Computed volume per atom and formation energy for crystals that contain oxygen

We calculate volume per atom and formation energy for 15 crystals that contain oxygen with PBE, running Quantum ESPRESSO, and list the results below.

| crystal | structure | volume per atom (Å³) | formation energy (eV/atom) |
|---|---|---|---|
| RuPbSO2 | P4/mmm | 15.50 | -0.56 |
| TiGeAs2O | P2_1 | 22.08 | -0.70 |
| InGaZnO4 | R3m | 12.10 | -1.62 |
| Zr2CO | Fd-3m | 12.73 | -1.83 |
| Na2NbSbO6 | R3 | 13.51 | -1.99 |
| Mg3Zn2O5 | C2/m | 9.84 | -2.13 |
| BaSrVSnO6 | P3m1 | 15.63 | -2.23 |
| Y2AlRuO6 | Fm-3m | 11.13 | -2.43 |
| RbZr2BiO6 | P4/mmm | 14.55 | -2.46 |
| BaTi3Pb2O9 | Cmmm | 12.68 | -2.55 |
| YVO3 | P6_3/mmc | 12.70 | -2.85 |
| SrSc2B2O7 | R32 | 16.78 | -2.97 |
| LuNbO4 | P2/c | 11.84 | -3.18 |
| La2HfTiO7 | Imma | 13.78 | -3.43 |
| LaLuO3 | R-3c | 14.65 | -3.51 |

We find no clear link between the volume per atom and the formation energy for these crystals. TiGeAs2O has the largest volume per atom in the table, at 22.08 Å³, and Mg3Zn2O5 the smallest, at 9.84 Å³. Calculated with PBE, volumes are usually slightly too large and densities slightly too low. These calculations do not show whether all of these crystals can be made, and some exist only on paper.